Crystals of space group R3, density, band gap and mean nearest-neighbour distance from calculation

We report calculated density, band gap and mean nearest-neighbour distance for 15 crystals of space group R3. Calculations used optB88-vdW in SIESTA. The synthesisability of these crystals is outside the scope of such calculations. Some have not been prepared and are known only theoretically.

```json
[
  {"crystal": "TiFeCl6", "density (g/cm³)": 3.0, "band gap (eV)": 0.00, "mean nearest-neighbour distance (Å)": 2.3810},
  {"crystal": "Zr6PC2N", "density (g/cm³)": 6.2, "band gap (eV)": 0.00, "mean nearest-neighbour distance (Å)": 2.3237},
  {"crystal": "Pd4Bi4Te3Se", "density (g/cm³)": 9.2, "band gap (eV)": 0.00, "mean nearest-neighbour distance (Å)": 2.7904},
  {"crystal": "Hg6Se5S", "density (g/cm³)": 7.5, "band gap (eV)": 0.00, "mean nearest-neighbour distance (Å)": 2.6505},
  {"crystal": "LuAlGa2Se6", "density (g/cm³)": 5.6, "band gap (eV)": 0.32, "mean nearest-neighbour distance (Å)": 2.5673},
  {"crystal": "Cd2AsPSe6", "density (g/cm³)": 5.2, "band gap (eV)": 0.83, "mean nearest-neighbour distance (Å)": 2.4252},
  {"crystal": "LuAlGa2S6", "density (g/cm³)": 4.3, "band gap (eV)": 1.01, "mean nearest-neighbour distance (Å)": 2.4103},
  {"crystal": "Li2NbBiO6", "density (g/cm³)": 5.6, "band gap (eV)": 1.06, "mean nearest-neighbour distance (Å)": 2.0496},
  {"crystal": "Zn2SiSnO6", "density (g/cm³)": 6.0, "band gap (eV)": 1.71, "mean nearest-neighbour distance (Å)": 1.8904},
  {"crystal": "Li2TaVO6", "density (g/cm³)": 5.6, "band gap (eV)": 2.40, "mean nearest-neighbour distance (Å)": 1.8660},
  {"crystal": "TiZn2GeO6", "density (g/cm³)": 5.6, "band gap (eV)": 2.52, "mean nearest-neighbour distance (Å)": 1.9174},
  {"crystal": "LuAlGa2O6", "density (g/cm³)": 6.8, "band gap (eV)": 2.76, "mean nearest-neighbour distance (Å)": 1.9676},
  {"crystal": "Sc2GaInO6", "density (g/cm³)": 5.2, "band gap (eV)": 2.95, "mean nearest-neighbour distance (Å)": 2.0376},
  {"crystal": "Li2TaNbO6", "density (g/cm³)": 5.9, "band gap (eV)": 3.38, "mean nearest-neighbour distance (Å)": 1.9422},
  {"crystal": "BaScAlB2O7", "density (g/cm³)": 2.9, "band gap (eV)": 4.43, "mean nearest-neighbour distance (Å)": 1.5940}
]
```

The data show a general trend of band gap falling with increasing mean nearest-neighbour distance. Compared with Zn2SiSnO6, Sc2GaInO6 has a larger mean nearest-neighbour distance (2.0376 Å against 1.8904 Å), while its band gap is larger (2.95 eV against 1.71 eV). A second exception is Cd2AsPSe6 against Zr6PC2N: the mean nearest-neighbour distance of Cd2AsPSe6 is larger (2.4252 Å against 2.3237 Å), yet its band gap is larger (0.83 eV against 0.00 eV). Crystals that contain oxygen (8 in total) show a mean band gap of 2.65 eV, compared with 0.31 eV for the others. Li2NbBiO6 and Sc2GaInO6 have nearly equal mean nearest-neighbour distance (2.0496 Å and 2.0376 Å) but clearly different band gap (1.06 eV and 2.95 eV).